A table of films with (100) faces that contain germanium with their minimum direct gap, electron affinity and ionisation energy

Here are 18 films with (100) faces that contain germanium together with their minimum direct gap, electron affinity and ionisation energy. These values are calculated, not measured: the method is PBE, and the program is CP2K. The structures used here were relaxed beforehand with PBEsol.

```
crystal	crystal structure	film	minimum direct gap (eV)	electron affinity (eV)	ionisation energy (eV)
GeO2(100)	P4_2/mnm	11.1 Å	1.89	6.6	8.472
HfGeO4(100)	Cmmm	6.5 Å	1.63	6.5	8.167
Si3GeC2(100)	Imm2	7.8 Å	0.28	5.1	5.239
ZrGeO4(100)	I-4m2	3.8 Å	3.34	4.4	7.709
ZnGeN2(100)	Pna2_1	13.6 Å	1.13	4.4	5.490
Sc2GeTe2Se2(100)	Imm2	14.0 Å	0.61	4.2	4.517
Si3Ge2C(100)	Imm2	3.6 Å	1.32	4.2	4.984
SiGe3Sn2(100)	Imm2	8.3 Å, H-capped	0.49	3.9	4.420
LiGeBO4(100)	I-4	9.0 Å	3.41	3.9	7.199
SiGeN2O(100)	P2_1	19.2 Å	3.20	3.8	6.948
Si3Ge(100)	Pmn2_1	11.6 Å, H-capped	0.97	3.6	4.575
SiGe4Sn(100)	Imm2	6.1 Å, H-capped	1.17	3.5	4.589
CaLi2GeO4(100)	I-42m	12.8 Å	3.59	3.4	6.992
SiGe2Sn(100)	Pmn2_1	6.2 Å, H-capped	1.40	3.3	4.683
NaGeNO(100)	Pca2_1	8.4 Å	2.24	3.3	5.504
SiGe(100)	I-4m2	5.9 Å, H-capped	1.49	3.2	4.730
SiGeSn(100)	Ima2	4.1 Å, H-capped	1.85	3.1	4.937
Si5Ge(100)	Imm2	3.9 Å, H-capped	2.15	2.8	4.970
```

In most rows, the minimum direct gap is larger when the ionisation energy is higher. This is a tendency rather than a strict rule. An exception appears with Si3GeC2(100) and SiGe4Sn(100). Although Si3GeC2(100) has the higher ionisation energy (5.239 eV against 4.589 eV), its minimum direct gap of 0.28 eV is smaller than the 1.17 eV of SiGe4Sn(100).